The table below lists the minimum optical phonon frequency, maximum zone-centre phonon frequency without LO shift and volume per atom of 7 crystals of space group P-4m2, all calculated with revPBE in GPAW.

```
crystal  min. optical phonon at Γ (cm⁻¹)  max. phonon at Γ, no LO shift (cm⁻¹)  volume per atom (Å³)
Al2AsP                               123                                398.32                22.547
GaInAs2                               61                                225.32                27.213
In2AsP                                59                                275.52                28.428
InCuTe2                               47                                164.38                32.020
InAlSb2                               51                                296.48                33.576
LiInTe2                               47                                294.35                34.987
AlBiSb2                               42                                269.08                37.557
```

The volume per atom ranges from 22.547 Å³ for Al2AsP up to 37.557 Å³ for AlBiSb2. On the whole, minimum optical phonon frequency and volume per atom move in opposite directions here. Where the minimum optical phonon frequency is higher, the volume per atom is usually smaller. For InAlSb2 and InCuTe2, the minimum optical phonon frequency is 51 cm⁻¹ and 47 cm⁻¹, and the volume per atom is 33.576 Å³ and 32.020 Å³. Here the crystal with the higher minimum optical phonon frequency has the larger volume per atom, against the tendency. The mean volume per atom is 26.063 Å³ for the 3 crystals that contain arsenic and 34.535 Å³ for all the others.